Consider the 10 crystals that contain oxygen in the table below, whose density and volume per atom have been obtained from SevenNet-0 calculations run in SevenNet 0.13.0. The mean atomic mass is fixed by the formula, so it is not among the calculated results.

| crystal | structure | mean atomic mass (u) | density (g/cm³) | volume per atom (Å³) |
|---|---|---|---|---|
| ZrSi2Ge4SnO16 | Cm | 33.86 | 5.6 | 10.0 |
| ZrGeO4 | I4_1/a | 37.98 | 5.8 | 10.8 |
| Ti2AlCuO6 | P4/mmm | 28.23 | 4.2 | 11.1 |
| Mg2TiSnO6 | R3 | 31.12 | 4.6 | 11.1 |
| SrCaTi2O6 | I4mm | 31.94 | 4.3 | 12.3 |
| MgIn2O4 | spinel | 45.42 | 5.7 | 13.3 |
| W3MoO12 | P4mm | 52.47 | 6.0 | 14.5 |
| LaYSc2O6 | P-3m1 | 41.37 | 4.7 | 14.6 |
| Na2Li2SeO | R3m | 25.81 | 2.5 | 17.2 |
| PbO | rock salt | 111.60 | 10.1 | 18.4 |

Broadly speaking, the crystals with a higher mean atomic mass are also those with a higher density, though the link is a tendency rather than a rule. One exception is SrCaTi2O6 compared with Mg2TiSnO6. Its mean atomic mass of 31.94 u exceeds the 31.12 u of Mg2TiSnO6, while its density of 4.3 g/cm³ is lower than the 4.6 g/cm³ of Mg2TiSnO6. Why is SrCaTi2O6 less dense than Mg2TiSnO6 when its atoms are heavier? The answer is the room those atoms take up. With a volume per atom of 12.3 Å³, against 11.1 Å³ for Mg2TiSnO6, the denominator in mean atomic mass over volume per atom grows by more than the numerator, and the density of SrCaTi2O6 comes out lower. The density is highest for PbO, at 10.1 g/cm³, and lowest for Na2Li2SeO, at 2.5 g/cm³.